## The maximum zone-centre phonon frequency without LO shift, lattice parameter a and shear modulus of crystals of space group Cmmm

The 8 crystals of space group Cmmm in the table below were calculated with rigid-ion Morse in LAMMPS 22 Jul 2025, and for each we give the maximum zone-centre phonon frequency without LO shift, lattice parameter a and shear modulus.

| crystal | max. phonon at Γ, no LO shift (cm⁻¹) | a (Å) | shear modulus (GPa) |
|---|---|---|---|
| Zr3GeO8 | 960.8 | 6.72 | 126.6 |
| Ba3Zr2SnO9 | 855.5 | 5.90 | 99.8 |
| Zr2Sn3O10 | 894.5 | 6.78 | 116.0 |
| TiSiO4 | 953.2 | 6.12 | 128.7 |
| Ba4SrZr5O15 | 892.2 | 5.92 | 103.1 |
| Ba2CaTi3O9 | 733.7 | 5.60 | 88.7 |
| SnSiO4 | 938.8 | 6.14 | 118.3 |
| BaSr2Zr3O9 | 912.0 | 5.90 | 101.4 |

Zr3GeO8 has the highest maximum zone-centre phonon frequency without LO shift in the table, at 960.8 cm⁻¹, and Ba2CaTi3O9 has the lowest maximum zone-centre phonon frequency without LO shift, at 733.7 cm⁻¹. Crystals with a higher maximum zone-centre phonon frequency without LO shift mostly show a higher shear modulus too, although not every pair need follow this.

The trend does not hold for Zr3GeO8 and TiSiO4. Although the maximum zone-centre phonon frequency without LO shift of Zr3GeO8 is higher (960.8 cm⁻¹ versus 953.2 cm⁻¹), its shear modulus (126.6 GPa) is lower than that of TiSiO4 (128.7 GPa). Averaged over the 4 crystals that contain barium, the maximum zone-centre phonon frequency without LO shift is 848.4 cm⁻¹. For the remaining crystals it is 936.8 cm⁻¹.